## Computed density and lattice parameter a across crystals of space group I-42d that contain selenium

For 7 crystals of space group I-42d that contain selenium we calculated the density and lattice parameter a with r2SCAN+D3(BJ)-ATM in the unnamed code, and the results are in the table below. The mean atomic mass is not a calculated result. It follows directly from the formula.

| crystal | mean atomic mass (u) | density (g/cm³) | a (Å) |
|---|---|---|---|
| CuBSe2 | 58.07 | 5.771 | 5.268 |
| AlCuSe2 | 62.12 | 4.831 | 5.571 |
| GaCuSe2 | 72.80 | 5.610 | 5.585 |
| InCuSe2 | 84.08 | 5.754 | 5.779 |
| LiGaSe2 | 58.65 | 4.245 | 5.832 |
| GaAuSe2 | 106.16 | 7.269 | 5.894 |
| InAgSe2 | 95.16 | 5.701 | 6.126 |

On the whole, the lattice parameter a and the mean atomic mass go up together: a larger lattice parameter a tends to come with a higher mean atomic mass. The trend breaks for LiGaSe2 and GaCuSe2. LiGaSe2 has a lattice parameter a of 5.832 Å and GaCuSe2 one of 5.585 Å, yet the mean atomic mass is 58.65 u for LiGaSe2 and 72.80 u for GaCuSe2, so lower for LiGaSe2.